Using the unnamed code, the lattice parameter b, maximum atomic spin moment and lattice parameter a were calculated at the PBEsol level for 6 crystals of space group Fmmm that contain nickel, and the values are summarised in the following table. The mean atomic mass is not a calculated quantity but follows directly from the chemical formula.

```json
[
  {"crystal": "Nd2NiO4", "mean atomic mass (u)": 58.74, "b (Å)": 5.33, "max. spin moment of an atom (μB)": 2.913, "a (Å)": 5.28},
  {"crystal": "Al2Ni3Pt3", "mean atomic mass (u)": 101.91, "b (Å)": 7.55, "max. spin moment of an atom (μB)": 0.348, "a (Å)": 7.16},
  {"crystal": "Mn2Fe3Ni7", "mean atomic mass (u)": 57.36, "b (Å)": 7.00, "max. spin moment of an atom (μB)": 2.638, "a (Å)": 4.96},
  {"crystal": "FeNi", "mean atomic mass (u)": 57.27, "b (Å)": 7.04, "max. spin moment of an atom (μB)": 2.587, "a (Å)": 4.92},
  {"crystal": "MnFe4Co6Ni4Pd", "mean atomic mass (u)": 60.82, "b (Å)": 7.08, "max. spin moment of an atom (μB)": 2.893, "a (Å)": 6.96},
  {"crystal": "Fe2Co3Ni3", "mean atomic mass (u)": 58.07, "b (Å)": 6.97, "max. spin moment of an atom (μB)": 2.654, "a (Å)": 6.93}
]
```

The largest lattice parameter b in the table is that of Al2Ni3Pt3 (7.55 Å), and the smallest is that of Nd2NiO4 (5.33 Å). Broadly speaking, the maximum atomic spin moment and the lattice parameter b move in opposite directions: where the former is larger, the latter is usually smaller. This tendency is not without exceptions. MnFe4Co6Ni4Pd has a larger maximum atomic spin moment than Mn2Fe3Ni7 (2.893 μB against 2.638 μB), yet its lattice parameter b is larger (7.08 Å against 7.00 Å). With maximum atomic spin moments of 2.913 μB and 2.893 μB, Nd2NiO4 and MnFe4Co6Ni4Pd are nearly matched, but the lattice parameter b of Nd2NiO4 is 5.33 Å and that of MnFe4Co6Ni4Pd is 7.08 Å.